The following table gives calculated minimum direct gaps for 16 crystals of two elements. The calculations used PBE0@PBE and were carried out with GPAW. Structural relaxation was carried out separately, with r2SCAN+D3(BJ), before the properties were computed. The column of mean atomic mass is computed from composition, not from the calculations.

```
crystal            minimum direct gap (eV)  mean atomic mass (u)
BeI2 (Ibam)                            5.8                  87.6
Cs2S (rutile)                          2.8                  99.3
HgCl (I4/mmm)                          4.5                 118.0
PbI2 (CdI2 type)                       3.6                 153.7
SbBr3 (R-3)                            4.1                  90.4
GeP (C2/m)                             1.8                  51.8
HfS2 (CdI2 type)                       3.6                  80.9
H2S (P4_2nm)                           6.5                  11.4
Na2S (rutile)                          3.7                  26.0
SiBr4 (P2_1/c)                         6.2                  69.5
SnS2 (I-42d)                           3.5                  60.9
In2Te5 (Cmc2_1)                        2.1                 123.9
AuCl3 (P2_1/c)                         3.3                  75.8
HfSe2 (CdI2 type)                      3.1                 112.1
TeBr4 (I4_1/amd)                       3.9                  89.4
HfS3 (P2_1/m)                          2.7                  68.7
```

The mean atomic mass does not follow the minimum direct gap in any evident way within this set.